Elastic constant C13 and maximum zone-centre phonon frequency without LO shift of crystals of four elements

We consider 8 crystals of four elements. Their elastic constant C13 and maximum zone-centre phonon frequency without LO shift were calculated at the PET-OMat-S level with UPET 0.3.1 and are listed in the table. The calculations say nothing about whether all of these crystals can be made, and several of them exist so far only on paper.

\begin{tabular}{lrr}
\hline
crystal & C13 (GPa) & max. phonon at Γ, no LO shift (cm⁻¹) \\
\hline
ScAl2BiO6 (P-3m1) & 143.4 & 807.70 \\
Nb2CoCuSn2 (P3m1) & 94.0 & 225.46 \\
TiMn2SnO6 (R3) & 87.7 & 622.45 \\
Ti2Nb3CrN6 (P3m1) & 196.8 & 557.94 \\
SiSnPbC (P3m1) & 38.9 & 755.63 \\
CuAgPdSn (R3m) & 69.7 & 180.70 \\
Cu2SiSnP4 (I-4) & 68.0 & 432.06 \\
TiAlAgRu (I-4m2) & 114.2 & 305.21 \\
\hline
\end{tabular}

Of all entries, Ti2Nb3CrN6 shows the highest elastic constant C13 and SiSnPbC the lowest, at 196.8 GPa and 38.9 GPa respectively. The data give no clear sign that the elastic constant C13 depends on the maximum zone-centre phonon frequency without LO shift. Taking only the 5 crystals that contain tin, the mean elastic constant C13 comes to 71.7 GPa. Over all other entries it is 151.5 GPa.